Calculated Poisson's ratio and longitudinal speed of sound for crystals of space group Pmm2 that contain hafnium

This table reports the Poisson's ratio and longitudinal speed of sound of 16 crystals of space group Pmm2 that contain hafnium, calculated with PET-OMat-S using UPET 0.3.1. Mean atomic masses were obtained from the formulas and are not outputs of the calculations.

```
crystal	mean atomic mass (u)	Poisson's ratio	longitudinal speed of sound (km/s)
HfTiCuBi3	152.8	0.298	3.3
YHfNbAl	96.8	0.423	3.7
LuZrHf2	155.8	0.233	3.8
DyZrHf2	152.7	0.228	3.8
HfTiCuSb3	109.2	0.291	4.2
ScZrHf2	123.3	0.248	4.2
HfTiCuAs3	85.8	0.336	4.4
HfTiCuP3	63.8	0.395	4.8
HfNbW2Si4	93.9	0.342	5.1
HfTiV2Mo8	91.3	0.386	5.3
KLaHf2O6	63.1	0.262	5.8
Hf3Ta5N8	97.0	0.281	6.1
Zr2HfVN4	58.5	0.282	6.8
Hf3V5N8	56.4	0.279	6.9
ZrHfNb2N4	63.9	0.278	7.1
Zr3HfC2N2	63.0	0.225	7.2
```

In most cases, a higher longitudinal speed of sound goes together with a lower mean atomic mass. Compared with HfTiCuAs3, Hf3Ta5N8 has a higher longitudinal speed of sound (6.1 km/s vs. 4.4 km/s) and still a higher mean atomic mass (97.0 u vs. 85.8 u), contrary to the trend. The tendency is also broken by ScZrHf2 and YHfNbAl, since ScZrHf2, despite its higher longitudinal speed of sound (4.2 km/s, compared with 3.7 km/s for YHfNbAl), has a mean atomic mass of 123.3 u, which is higher than the 96.8 u of YHfNbAl. Averaged over the 5 entries that contain nitrogen, the longitudinal speed of sound is 6.8 km/s, whereas the remaining crystals average 4.4 km/s. From calculations of this kind alone, it is not clear that all of these crystals can be made, and some exist only on paper.